## Defect formation energy, outward shift of the neighbours and maximum shift of a host atom for a set of point defects in crystals that contain selenium

This table contains calculated values of defect formation energy, outward shift of the neighbours and maximum shift of a host atom for 12 point defects in crystals that contain selenium. All calculations were done in SevenNet using SevenNet-0.

| crystal | crystal structure | defect | defect formation energy (eV) | mean outward shift of neighbours (Å) | max. shift of a host atom (Å) |
|---|---|---|---|---|---|
| SrMgSe2 | R-3m | Mg vacancy, −1.5% biaxial strain in the (0001) plane, cell of 27 atoms | 4.068 | 0.11 | 0.119 |
| Zn3SeS2 | P3m1 | S vacancy (site 2 of 4), cell of 35 atoms | 3.972 | -0.22 | 0.514 |
| Bi2SeO2 | I4/mmm | Bi vacancy, cell of 24 atoms | 3.383 | 0.19 | 0.193 |
| PtSeS | – | S-on-Pt antisite, sheet, cell of 36 atoms | 2.299 | 0.00 | 0.267 |
| Mg4Te3Se | P3m1 | Mg vacancy (site 2 of 4), −1% biaxial strain in the (0001) plane, cell of 31 atoms | 2.142 | -0.27 | 0.314 |
| Zn2Hg2SeS3 | P3m1 | Se-on-Hg antisite (next to 3 S and 1 Se), cell of 32 atoms | 1.284 | -0.04 | 0.315 |
| Na3CaLuSe4 | P-43m | Na-on-Ca antisite, cell of 36 atoms | 1.042 | -0.01 | 0.137 |
| Cd3Hg3Te4Se2 | P3m1 | Hg vacancy (site 1 of 3), cell of 35 atoms | 0.960 | -0.32 | 0.331 |
| GaSe | – | Se-on-Ga antisite, sheet, cell of 36 atoms | 0.657 | 0.13 | 0.207 |
| Bi2Se3O10 | C2/c | O vacancy (site 2 of 5), cell of 29 atoms | 0.579 | -0.24 | 0.390 |
| AlAgTeSe | I2_12_12_1 | Ag vacancy, cell of 31 atoms | 0.160 | -0.19 | 0.257 |
| ZnCd3Se2S2 | R3m | Zn-on-Cd antisite (site 1 of 3), cell of 32 atoms | -0.128 | -0.15 | 0.153 |

There is a tendency for the maximum shift of a host atom to be smaller in crystals whose outward shift of the neighbours is larger. One exception is the S-on-Pt antisite in PtSeS. Its outward shift of the neighbours is larger than that of the Zn-on-Cd antisite in ZnCd3Se2S2 (0.00 Å against -0.15 Å), but its maximum shift of a host atom, 0.267 Å, is larger than that of the Zn-on-Cd antisite in ZnCd3Se2S2, 0.153 Å. Of all crystals in the table, the Bi vacancy in Bi2SeO2 has the largest outward shift of the neighbours, at 0.19 Å. The Hg vacancy in Cd3Hg3Te4Se2 has the smallest, at -0.32 Å.

All defects are taken as neutral. Their energies refer to atoms exchanged with the pure elements.